## Lattice parameter a and formation energy across crystals of space group Im-3m

Here we have 9 crystals of space group Im-3m, and for each one the table lists the lattice parameter a and formation energy, which we calculated with PBEsol in the unnamed code.

| crystal | a (Å) | formation energy (eV/atom) |
|---|---|---|
| Ta4Al3Ru | 6.35 | 0.0302 |
| NbW7 | 6.33 | -0.0413 |
| SrCa4La3 | 8.55 | 0.1224 |
| Al4Rh3Ru | 5.94 | -1.0259 |
| V7Ru | 5.91 | -0.1655 |
| InNi4Ge3 | 5.95 | -0.0836 |
| AlNi4Ge3 | 5.80 | -0.2571 |
| GaNi4Ge3 | 5.82 | -0.1945 |
| W7Mo | 6.30 | -0.0076 |

A crystal with a higher formation energy here usually also has a larger lattice parameter a, though it isn't a strict rule. Not every crystal fits, though. GaNi4Ge3 has a formation energy of -0.1945 eV/atom against -1.0259 eV/atom for Al4Rh3Ru, but its lattice parameter a, at 5.82 Å, is smaller than the 5.94 Å of Al4Rh3Ru. For formation energy, the two ends are SrCa4La3 at 0.1224 eV/atom and Al4Rh3Ru at -1.0259 eV/atom. If we go down the group in the series AlNi4Ge3 -0.2571 eV/atom, GaNi4Ge3 -0.1945 eV/atom, InNi4Ge3 -0.0836 eV/atom, the formation energy keeps rising. For the formation energy, the 3 crystals that contain aluminium give a mean of -0.4176 eV/atom, and all the others a mean of -0.0617 eV/atom.